The table lists the mean nearest-neighbour distance and layer spacing of 10 sheets that contain nitrogen, calculated with PET-OMat-S+D3(BJ) in UPET 0.3.1.

| crystal | form | mean nearest-neighbour distance (Å) | layer spacing (Å) |
|---|---|---|---|
| SiPbN2 | 2 layers | 1.892 | 7.15 |
| TiBrN | 2 layers | 2.203 | 8.25 |
| ZrHfN2Cl2 | 2 layers | 2.321 | 9.18 |
| ZrNCl | 2 layers | 2.335 | 9.19 |
| LaNbN2Cl2 | 2 layers | 2.332 | 9.21 |
| ZrSnN2Cl2 | 2 layers | 2.314 | 9.44 |
| Hf2BrN2Cl | 2 layers | 2.344 | 9.47 |
| HfBrN | 3 layers | 2.371 | 9.75 |
| ZrBrN | turned 180°, Br over N | 2.390 | 9.75 |
| HfIN | 3 layers | 2.440 | 10.39 |

There is a general tendency for the layer spacing to be larger in crystals where the mean nearest-neighbour distance is larger. Compare ZrNCl and ZrSnN2Cl2: the mean nearest-neighbour distance of ZrNCl is larger (2.335 Å against 2.314 Å), while its layer spacing of 9.19 Å is smaller than the 9.44 Å of ZrSnN2Cl2. HfIN has the largest mean nearest-neighbour distance, at 2.440 Å. SiPbN2 has the smallest, at 1.892 Å.